# Worked example: elastic constant C12, elastic constant C11, band gap and transverse speed of sound of crystals that contain aluminium

Using VASP 6.6.1 at the r2SCAN level, we computed the elastic constant C12, elastic constant C11, band gap and transverse speed of sound of 8 crystals that contain aluminium. The table collects these results.

| crystal | structure | C12 (GPa) | C11 (GPa) | band gap (eV) | transverse speed of sound (km/s) |
|---|---|---|---|---|---|
| LaAl2 | cubic Laves | 31 | 147 | 0.0 | 3.226 |
| AlInBiP | P3m1 | 39 | 95 | 0.0 | 2.236 |
| TaAl10W | P312 | 69 | 254 | 0.0 | 4.196 |
| AlMo3 | Fm-3m | 206 | 272 | 0.0 | 2.836 |
| Al3GaBiAs3 | R3m | 42 | 119 | 0.0 | 2.751 |
| AlGaAg2S4 | I-42m | 64 | 84 | 1.5 | 2.259 |
| Al4GaAs3P2 | I-4m2 | 29 | 156 | 1.8 | 3.723 |
| YAlO3 | cubic perovskite | 132 | 411 | 3.4 | 5.319 |

Crystals with a higher transverse speed of sound mostly have a higher elastic constant C11 as well, although this is a tendency rather than a strict rule. Al4GaAs3P2 and AlMo3 go against this. The transverse speed of sound is higher for Al4GaAs3P2 (3.723 km/s) than for AlMo3 (2.836 km/s), whereas the elastic constant C11 of Al4GaAs3P2, 156 GPa, is lower than that of AlMo3, 272 GPa. No crystal in the table exceeds YAlO3 in transverse speed of sound (5.319 km/s), and none falls below AlInBiP (2.236 km/s).